Each of the 10 sheets that contain sulfur in the table has its electron affinity and band gap listed, as calculated with WC in SIESTA 5.4.2.

```
crystal   electron affinity (eV)  band gap (eV)
Ga2TeS                     3.721          1.780
NbReWS6                    4.380          1.374
GeBiSbS4                   5.075          0.766
BiSb5S9                    5.213          0.652
ZrHf2S6                    5.321          1.062
Zr2TiS6                    5.560          0.527
ZrTiSnS6                   5.597          0.659
TiSn2S6                    5.843          0.479
Zr2SnS6                    6.039          0.538
TiSn3S8                    6.113          0.355
```

The band gap and the electron affinity tend to move in opposite directions: a larger band gap usually comes with a smaller electron affinity. The tendency does not hold for ZrHf2S6 and GeBiSbS4. The band gap of ZrHf2S6 is larger, at 1.062 eV against 0.766 eV, but its electron affinity is larger: 5.321 eV against 5.075 eV. The largest electron affinity in the table belongs to TiSn3S8, at 6.113 eV. At the other end is Ga2TeS, with 3.721 eV. The 4 crystals that contain tin have a mean electron affinity of 5.898 eV. The others average 4.878 eV.